# Density and volume per atom for crystals of three elements

The values in the table are not measured but calculated: density and volume per atom for 8 crystals of three elements, obtained with r2SCAN+D3(BJ) in VASP 6.6.1. The mean atomic mass in the table is simply derived from the formula of each crystal.

```
crystal           structure  density (g/cm³)  volume per atom (Å³)  mean atomic mass (u)
H13O6F                   P1             0.99                  10.7                   6.4
MnAl2O4              spinel             4.22                   9.7                  24.7
Si8HC8                   Pm             3.23                   9.7                  18.9
Ge2Sb2Te5             P-3m1             6.36                  29.8                 114.1
H11NO4                   P1             1.03                   8.9                   5.6
BaTiO3                  R3m             5.98                  13.0                  46.6
HfMoC2               P4/mmm            11.08                  11.2                  74.6
KMgF3      cubic perovskite             3.24                  12.3                  24.1
```

- In this set, no crystal has a volume per atom above that of Ge2Sb2Te5 (29.8 Å³), and none has one below that of H11NO4 (8.9 Å³).
- As a rule, the volume per atom and the mean atomic mass rise together here, although the rule need not hold for every pair.
- Not every pair follows this. Although H13O6F has a larger volume per atom than MnAl2O4 (10.7 Å³ against 9.7 Å³), its mean atomic mass is lower (6.4 u against 24.7 u).